Crystals that contain barium: band gaps

Calculations with WC in FLEUR MaX-R8.1 supply the band gaps of 9 crystals that contain barium, which the following table sets side by side. The atomic positions and cell shapes are relaxed beforehand with r2SCAN. The mean atomic mass does not come from the calculations. It follows directly from the chemical formula.

| crystal | structure | band gap (eV) | mean atomic mass (u) |
|---|---|---|---|
| BaCaZr2O6 | Fm-3m | 3.2 | 45.59 |
| BaTiO3 | Amm2 | 2.2 | 46.64 |
| Ba2ZrGeO6 | Fm-3m | 3.8 | 53.45 |
| Ba2ZrSnO6 | Fm-3m | 4.0 | 58.06 |
| Ba2ZrPbO6 | Fm-3m | 2.3 | 66.91 |
| BaFe2As2 | I4/mmm | 0.0 | 79.77 |
| BaMg2Pb | P4/mmm | 0.0 | 98.28 |
| BaSrPb6 | Fm-3m | 0.0 | 183.52 |
| BaPb5 | P6/mmm | 0.0 | 195.55 |

Where the band gap is larger, the mean atomic mass tends to be lower. With a band gap of 4.0 eV, Ba2ZrSnO6 outranks BaCaZr2O6 at 3.2 eV. Its mean atomic mass, however, comes out higher: 58.06 u for Ba2ZrSnO6 against 45.59 u for BaCaZr2O6. On average, the band gap comes to 3.1 eV for the 5 crystals that contain oxygen and to 0.0 eV for the rest. Down the group, the band gap changes direction along the way: Ba2ZrGeO6 3.8 eV, Ba2ZrSnO6 4.0 eV, Ba2ZrPbO6 2.3 eV.